Maximum instantaneous d-shell moment and maximum lasting d-shell moment for a set of crystals that contain iron

Calculated maximum instantaneous d-shell moment and maximum lasting d-shell moment are given for 7 crystals that contain iron, using PBEsol+DMFT as implemented in w2dynamics. Crystal structures were relaxed beforehand with r2SCAN. The DMFT results are for the paramagnetic state at 600 K.

```
crystal,max. instantaneous moment of a d shell (μB),max. lasting moment of a d shell (μB)
Hf2FeNiO6 (R3),3.869,3.85
Fe2RuSn (F-43m),2.823,2.64
AlGaFe2Co4 (P4/nmm),2.796,2.59
AlGaFe2Co4 (P4/mmm),2.795,2.59
Fe2Ni4Ir3 (Imm2),2.553,2.15
MnFe (P4/mmm),2.137,0.66
FeGe (P2_13),1.895,0.86
```

Maximum lasting d-shell moments range from 0.66 μB for MnFe to 3.85 μB for Hf2FeNiO6. Crystals with a larger maximum lasting d-shell moment tend to have a larger maximum instantaneous d-shell moment as well. This does not hold for FeGe and MnFe: FeGe has the larger maximum lasting d-shell moment (0.86 μB against 0.66 μB), but its maximum instantaneous d-shell moment is smaller (1.895 μB against 2.137 μB).